We calculated the minimum direct gaps of 11 crystals of three elements with r2SCAN, using VASP 6.6.1. The values are collected below. Before these calculations, all structures had been relaxed with PBE+D3(BJ). The mean atomic mass is not a calculated result. It follows from the formula.

| crystal | structure | mean atomic mass (u) | minimum direct gap (eV) |
|---|---|---|---|
| TaAsF8 | Cmmm | 40.79 | 3.06 |
| Al2GaN3 | P-3m1 | 27.62 | 2.86 |
| Al3B5N8 | Pm | 15.44 | 2.51 |
| GaAlN2 | P-6m2 | 31.18 | 2.22 |
| Ga3AlN4 | Pmm2 | 36.52 | 1.93 |
| YAl2N3 | P-3m1 | 30.82 | 1.84 |
| WMoS4 | Pmma | 68.01 | 1.57 |
| MoAsF | R3m | 63.29 | 1.56 |
| MoTeS | P6_3mc | 85.20 | 1.47 |
| Mo4SeS7 | P3m1 | 57.27 | 1.36 |
| HfSeS | P-3m1 | 96.51 | 1.30 |

TaAsF8 has the largest minimum direct gap, at 3.06 eV. HfSeS has the smallest, at 1.30 eV. Sorting by minimum direct gap roughly reverses the order by mean atomic mass: a larger minimum direct gap mostly goes with a lower mean atomic mass. An exception appears with TaAsF8, whose minimum direct gap of 3.06 eV exceeds that of YAl2N3 (1.84 eV). Its mean atomic mass, 40.79 u, is nevertheless higher than that of YAl2N3, 30.82 u. The same happens for WMoS4 compared with Mo4SeS7. With 1.57 eV against 1.36 eV, WMoS4 has the larger minimum direct gap of the two, while its mean atomic mass (68.01 u) is higher than that of Mo4SeS7 (57.27 u). Among the 4 crystals that contain sulfur, the minimum direct gap averages 1.43 eV. The other crystals average 2.28 eV.